## Table of formation energies for crystals that contain aluminium

Values of formation energies are given for 8 crystals that contain aluminium. They were obtained from PBE calculations run in CP2K 2026.2. The mean atomic mass is not a calculated result. It follows from the chemical formula.

<table>
<tr><th>crystal</th><th>formation energy (eV/atom)</th><th>mean atomic mass (u)</th></tr>
<tr><td>Al2Ga4PN5 (P3m1)</td><td>-0.6380</td><td>36.16</td></tr>
<tr><td>TiAl2Mo (P4/mmm)</td><td>-0.2243</td><td>49.45</td></tr>
<tr><td>AlGa4PN4 (Imm2)</td><td>-0.4399</td><td>39.29</td></tr>
<tr><td>ScAlIn2O6 (P4/mmm)</td><td>-1.7530</td><td>39.76</td></tr>
<tr><td>Al3GaIn2Sb6 (C2)</td><td>-0.1643</td><td>92.57</td></tr>
<tr><td>Al3Sb2P (Cm)</td><td>-0.2970</td><td>59.24</td></tr>
<tr><td>LuAl2N3 (Immm)</td><td>-1.2626</td><td>45.16</td></tr>
<tr><td>AlBiAsP (P3m1)</td><td>-0.1291</td><td>85.46</td></tr>
</table>

The formation energy ranges from -1.7530 eV/atom for ScAlIn2O6 to -0.1291 eV/atom for AlBiAsP. The table shows a broad positive relation between formation energy and mean atomic mass: a higher formation energy usually accompanies a higher mean atomic mass. Counter to this, Al2Ga4PN5 combines a higher formation energy than ScAlIn2O6 (-0.6380 eV/atom against -1.7530 eV/atom) with a lower mean atomic mass (36.16 u against 39.76 u).

Such calculations leave open whether all of these crystals can be made. A part of them exists only on paper.